The following data cover 10 crystals of four elements. Their maximum instantaneous d-shell moment, band gap and maximum lasting d-shell moment were calculated with PBEsol+DMFT, using w2dynamics 1.1.5 on the bands of Quantum ESPRESSO 7.5. The geometries were taken from an earlier relaxation with HSE06. DMFT describes the paramagnet at 600 K.

```
crystal             max. instantaneous moment of a d shell (μB)  band gap (eV)  max. lasting moment of a d shell (μB)
Ca2RuBiO6 (Fm-3m)                                           2.8            0.3                                    2.5
Ca2ScRuO6 (Fm-3m)                                           2.6            0.7                                    2.3
Ca2AlRuO6 (Fm-3m)                                           2.6            0.9                                    2.2
Ca2ScRuO6 (C2/m)                                            2.7            1.1                                    2.4
Ba2TlRuO6 (Fm-3m)                                           2.7            1.3                                    2.4
NaFeBi2O6 (R3)                                              4.7            1.5                                    4.7
MnCu2SiS4 (Pmn2_1)                                          4.8            2.3                                    4.8
SrMnSO6 (P312)                                              3.2            2.5                                    3.0
MgMnW2O8 (P2)                                               4.8            2.5                                    4.8
La2MgMnO6 (R-3)                                             3.1            2.6                                    2.9
```

Of the crystals listed, La2MgMnO6 has the largest band gap (2.6 eV) and Ca2RuBiO6 the smallest band gap (0.3 eV). The maximum instantaneous d-shell moments and band gaps broadly rise together: crystals with a larger maximum instantaneous d-shell moment mostly show a larger band gap.

The tendency does not hold for MnCu2SiS4 and La2MgMnO6. Here the crystal with the larger maximum instantaneous d-shell moment, MnCu2SiS4 (4.8 μB against 3.1 μB), has the smaller band gap (2.3 eV against 2.6 eV). Averaged over the 4 crystals that contain manganese, the band gap is 2.5 eV. For the others the mean is 1.0 eV.